For 19 films with (001) faces that contain oxygen, we compute the minimum direct gap and surface energy with PBE, using CP2K 2026.2, and collect the results in the table below.

```
crystal        crystal structure    film  minimum direct gap (eV)  surface energy (J/m²)
CO2(001)                P4_12_12  12.7 Å                    5.736                  −0.70
Ag4WO4(001)               I4/mmm   9.7 Å                    1.411                   0.14
GaBiO3(001)                 C2/m  13.8 Å                    1.965                   0.28
PbCO3(001)                  Pnma   8.6 Å                    3.140                   0.28
CaMoO4(001)               I4_1/a  11.6 Å                    3.169                   0.42
BiAsO4(001)               I4_1/a   8.9 Å                    2.486                   0.46
LaNbO4(001)               I4_1/a   5.9 Å                    4.199                   0.62
TiO2(001)                   Pbcn   4.9 Å                    2.471                   0.82
Y2ZrCdO6(001)             P2_1/c   5.8 Å                    2.270                   1.02
Ga2O3(001)                  C2/m  22.9 Å                    0.891                   1.05
LaScO3(001)                 Pnma   5.7 Å                    3.246                   1.13
GeO2(001)                   Pbcn   7.3 Å                    1.952                   1.15
Al2Ge2O7(001)               C2/c  13.7 Å                    3.176                   1.16
Al2O3(001)                  C2/m  11.0 Å                    2.679                   1.49
TaNO(001)                 P2_1/c   7.6 Å                    2.081                   1.54
ZrO2(001)                 rutile   8.1 Å                    3.070                   1.76
SiO2(001)               P4_12_12  10.7 Å                    3.584                   1.86
ZrHfO4(001)                 P2_1  15.8 Å                    2.975                   2.08
Mg4ZnO5(001)                Immm  15.1 Å                    1.686                   2.27
```

The surface energy does not follow the minimum direct gap in any clear way here. CO2(001) has the largest minimum direct gap in the table (5.736 eV), and Ga2O3(001) has the smallest minimum direct gap (0.891 eV).